### Crystals of space group P6_3/mmc that contain ruthenium compared by volumes per atom

The values in the following table, the volumes per atom of 7 crystals of space group P6_3/mmc that contain ruthenium, were obtained from PBEsol calculations in VASP. The mean atomic mass needs no calculation of the crystal, since it follows from the formula alone.

| crystal | mean atomic mass (u) | volume per atom (Å³) |
|---|---|---|
| GaRu2 | 90.62 | 13.72 |
| LaRuSi | 89.36 | 20.92 |
| CoRu2 | 87.02 | 12.40 |
| Zr2RuSi | 77.90 | 18.36 |
| TaRuN2 | 77.51 | 10.17 |
| NiRuGe | 77.46 | 12.75 |
| RuMoN2 | 56.26 | 9.72 |

- Crystals with a larger volume per atom tend to have a higher mean atomic mass as well.
- LaRuSi and GaRu2 provide a counterexample. The volume per atom of LaRuSi is larger (20.92 Å³ against 13.72 Å³), but the mean atomic mass of LaRuSi is lower (89.36 u against 90.62 u).
- The volume per atom ranges from 9.72 Å³ for RuMoN2 up to 20.92 Å³ for LaRuSi.